The minimum direct gaps of crystals of space group R-3m that contain sulfur

The following table gives calculated values for 8 crystals of space group R-3m that contain sulfur: the minimum direct gaps, obtained with PBE in Quantum ESPRESSO. The mean atomic mass in the table is fixed by the formula of each crystal, so no calculation is needed for it.

| crystal | minimum direct gap (eV) | mean atomic mass (u) |
|---|---|---|
| Al2Tl2SO3 | 1.917 | 67.8 |
| HgPb3S4 | 0.669 | 118.8 |
| Cs2Al2SO3 | 3.537 | 50.0 |
| SnPb6S7 | 0.330 | 113.3 |
| MgCdS2 | 1.533 | 50.2 |
| CsLaS2 | 2.683 | 84.0 |
| Pb5TeS4 | 0.562 | 129.2 |
| Pb5Se3S2 | 0.447 | 133.7 |

There is a general trend in the table. When the minimum direct gap is larger, the mean atomic mass is in most cases lower. Compare CsLaS2 with MgCdS2: the minimum direct gap is larger for CsLaS2 (2.683 eV) than for MgCdS2 (1.533 eV), while the mean atomic mass of CsLaS2 (84.0 u) is higher than that of MgCdS2 (50.2 u). This is an exception to the tendency.